### Table of minimum direct gap and mean nearest-neighbour distance for crystals that contain oxygen

The table listed the minimum direct gap and mean nearest-neighbour distance of 7 crystals that contain oxygen, calculated with PBE+D3(BJ) in the unnamed code. The mean atomic mass came from the formula alone and needed no calculation.

```
crystal	minimum direct gap (eV)	mean atomic mass (u)	mean nearest-neighbour distance (Å)
GeO2 (I-42d)	3.936	34.88	1.77
CO2 (I-42d)	8.132	14.67	1.40
Bi4Se3O3 (C2)	0.795	112.08	2.39
MgSnO3 (P4mm)	1.382	38.20	2.01
SnO2 (I-42d)	2.262	50.24	1.97
ZnSnO2 (Imma)	1.711	54.02	2.07
SiO2 (I-42d)	5.929	20.03	1.63
```

The largest minimum direct gap was calculated for CO2, at 8.132 eV, and the smallest minimum direct gap for Bi4Se3O3, at 0.795 eV. The table showed a tendency for crystals of larger minimum direct gap to have a smaller mean nearest-neighbour distance. An exception was ZnSnO2: its minimum direct gap of 1.711 eV was larger than the 1.382 eV of MgSnO3, yet its mean nearest-neighbour distance, 2.07 Å, was larger than that of MgSnO3, 2.01 Å. Averaged over the 3 crystals that contain tin, the minimum direct gap was 1.785 eV, and over the rest 4.698 eV.